Results for films with (10-10) faces: mean nearest-neighbour distance and density of states near the Fermi level

The table lists the mean nearest-neighbour distance and density of states near the Fermi level of 9 films with (10-10) faces. I calculated all values with r2SCAN in the unnamed plane-wave code.

```
crystal,crystal structure,film,mean nearest-neighbour distance (Å),DOS within 0.2 eV of the Fermi level (states/eV per atom)
CrAg2O2(10-10),–,"10 Å, Ag at the surface",2.0390,0.25
ZrO(10-10),P-62m,7.6 Å,2.1838,0.53
CuPd(10-10),–,"9 Å, Cu at the surface",2.5315,0.65
YTaC2(10-10),R-3m,3.8 Å,1.9646,0.67
BaCu(10-10),P6_3/mmc,11.6 Å,2.8301,0.74
ThRh2(10-10),P6_3/mmc,4.0 Å,2.6132,0.97
Ta6Nb(10-10),R-3,10.6 Å,2.7649,1.19
Ti4Nb(10-10),–,"13 Å, Nb at the surface",2.6699,1.28
PtRh(10-10),R-3m,3.9 Å,2.6279,1.77
```

Crystals with a larger mean nearest-neighbour distance mostly have a higher density of states near the Fermi level as well. An exception to this is BaCu(10-10). Its mean nearest-neighbour distance (2.8301 Å) is larger than that of PtRh(10-10) (2.6279 Å), yet its density of states near the Fermi level (0.74 states/eV per atom) is lower than the 1.77 states/eV per atom of PtRh(10-10).